Here we look at 9 point defects in crystals that contain silicon. The table shows their outward shift of the neighbours and maximum shift of a host atom. We calculated these values with GFN1-xTB, using tblite.

| crystal | crystal structure | defect | mean outward shift of neighbours (Å) | max. shift of a host atom (Å) |
|---|---|---|---|---|
| SiSn | P3m1 | Sn vacancy (next to 4 Sn), cell of 23 atoms | −0.77 | 0.887 |
| Si4Ge5Sn | Cm | Si vacancy (site 2 of 4), cell of 29 atoms | −0.57 | 2.084 |
| Si3Ge4Sn | P-43m | Ge vacancy, cell of 31 atoms | −0.47 | 1.458 |
| TaSi3C4 | P3m1 | C-on-Si antisite (site 1 of 3), cell of 32 atoms | −0.27 | 0.293 |
| Si4SnC5 | R3m | Si-on-Sn antisite, cell of 40 atoms | −0.19 | 0.239 |
| SiGe | Pmna | Si-on-Ge antisite, −3% biaxial strain in the (001) plane, cell of 32 atoms | −0.04 | 0.045 |
| SiGe7 | P-42m | Ge-on-Si antisite, −1.5% biaxial strain in the (001) plane, cell of 32 atoms | 0.03 | 0.026 |
| SiGe3Sn2 | P3m1 | Ge-on-Si antisite, cell of 24 atoms | 0.03 | 0.037 |
| Si4Ge3C | P-43m | Si-on-C antisite, cell of 32 atoms | 0.36 | 0.357 |

- The outward shift of the neighbours is largest for the Si-on-C antisite in Si4Ge3C. Its value is 0.36 Å. The outward shift of the neighbours is smallest for the Sn vacancy in SiSn. Its value is −0.77 Å.
- The maximum shift of a host atom and the outward shift of the neighbours tend to move in opposite directions. Where the maximum shift of a host atom is larger, the outward shift of the neighbours is usually smaller. A few crystals may not follow this.
- Here is one exception. The maximum shift of a host atom of the Si-on-C antisite in Si4Ge3C is 0.357 Å, and that of the Si-on-Ge antisite in SiGe is 0.045 Å. So the Si-on-C antisite in Si4Ge3C has the larger maximum shift of a host atom. But the outward shift of the neighbours of the Si-on-C antisite in Si4Ge3C is larger: 0.36 Å, compared with −0.04 Å for the Si-on-Ge antisite in SiGe.
- Let us compare averages. The 5 crystals that contain tin have a mean outward shift of the neighbours of −0.39 Å. The rest have a mean outward shift of the neighbours of 0.02 Å.